## Change in volume per atom and distance to the site's neighbours of palladium-doped crystals

Each row is one of 7 palladium-doped crystals. The change in volume per atom and distance to the site's neighbours come from calculations with EAM. The program was LAMMPS.

```
crystal	crystal structure	defect	change in volume (%)	mean distance to neighbours (Å)
Ag	fcc	Pd-doped, cell of 27 atoms	-0.6	2.8666
Au	hcp	Pd-doped, cell of 36 atoms	-0.4	2.8723
TiPt3	P6_3/mmc	Pd-doped, cell of 32 atoms	-0.1	2.8051
NiPt	P4/mmm	Pd-doped, cell of 32 atoms	0.1	2.6273
CoCu	NiAs type	Pd-doped, cell of 36 atoms	0.9	2.5561
Ni3Pt	Cu3Au type	Pd-doped, cell of 32 atoms	1.5	2.5894
Ni	fcc	Pd-doped, cell of 27 atoms	1.5	2.5314
```

Here change in volume per atom and distance to the site's neighbours mostly move in opposite directions. A larger change in volume per atom usually comes with a smaller distance to the site's neighbours. Pd-doped Au is an exception. Its change in volume per atom is larger than that of Pd-doped Ag (−0.4 % against −0.6 %). Yet its distance to the site's neighbours is larger: 2.8723 Å against 2.8666 Å. Split the table in two. The 3 crystals that contain nickel have a mean distance to the site's neighbours of 2.5827 Å. The others have a mean of 2.7750 Å.